## Crystals of space group P2/m that contain germanium: effective hole mass, minimum direct gap, mean nearest-neighbour distance and effective electron mass

Below you'll find the effective hole mass, minimum direct gap, mean nearest-neighbour distance and effective electron mass of 8 crystals of space group P2/m that contain germanium. Everything was calculated in VASP at the PBE level. Not all of these crystals are known to be makeable. Some exist only on paper, and calculations like these don't settle the question.

| crystal | hole mass (mₑ) | minimum direct gap (eV) | mean nearest-neighbour distance (Å) | electron mass (mₑ) |
|---|---|---|---|---|
| ZrSi2GeO8 | 1.61 | 1.444 | 1.8468 | 0.670 |
| SiGe3O8 | 1.34 | 1.853 | 1.8541 | 0.267 |
| HfSi2GeO8 | 1.58 | 1.909 | 1.8438 | 0.559 |
| HfGeSn2O8 | 1.71 | 1.238 | 2.0153 | 0.236 |
| Si5Ge | 0.20 | 0.674 | 2.3742 | 0.268 |
| Si3GeO8 | 1.29 | 3.516 | 1.8030 | 0.434 |
| SiGeSn2O8 | 1.46 | 1.161 | 1.9012 | 0.211 |
| HfGe3O8 | 1.60 | 1.294 | 1.9388 | 0.255 |

Minimum direct gap and mean nearest-neighbour distance mostly pull in opposite directions in this table. SiGe3O8 and ZrSi2GeO8 don't follow the trend. The minimum direct gap of SiGe3O8 is 1.853 eV, that of ZrSi2GeO8 1.444 eV, yet SiGe3O8 has the larger mean nearest-neighbour distance: 1.8541 Å against 1.8468 Å.